The table lists Poisson's ratio and maximum zone-centre phonon frequency without LO shift for 10 crystals that contain oxygen, calculated with CHGNet 0.3.0 in the chgnet package.

| crystal | Poisson's ratio | max. phonon at Γ, no LO shift (cm⁻¹) |
|---|---|---|
| CrWO6 (Fm-3m) | 0.3421 | 828 |
| Ca2VGaO6 (P2_1/c) | 0.3102 | 796 |
| BiAsO4 (Cmcm) | 0.3080 | 761 |
| Ga2MoO6 (P4_2/mnm) | 0.3080 | 737 |
| LiNbFeBiO6 (Pm) | 0.2633 | 724 |
| HfTi2NbO8 (Cmmm) | 0.3400 | 644 |
| ZrHfGeO6 (P3m1) | 0.3744 | 606 |
| MgCd2HgO4 (R3m) | 0.4161 | 515 |
| Mg3CdO4 (Pm) | 0.3770 | 514 |
| MgCd2CuO4 (R3m) | 0.4048 | 500 |

The maximum zone-centre phonon frequency without LO shift and the Poisson's ratio tend to move in opposite directions: a higher maximum zone-centre phonon frequency without LO shift usually comes with a lower Poisson's ratio. Compare CrWO6 with LiNbFeBiO6. With 828 cm⁻¹, CrWO6 has a higher maximum zone-centre phonon frequency without LO shift than LiNbFeBiO6 (724 cm⁻¹), and still its Poisson's ratio of 0.3421 is higher than that of LiNbFeBiO6, which is 0.2633. No crystal here exceeds the Poisson's ratio of MgCd2HgO4, which is 0.4161, and none falls below that of LiNbFeBiO6, which is 0.2633.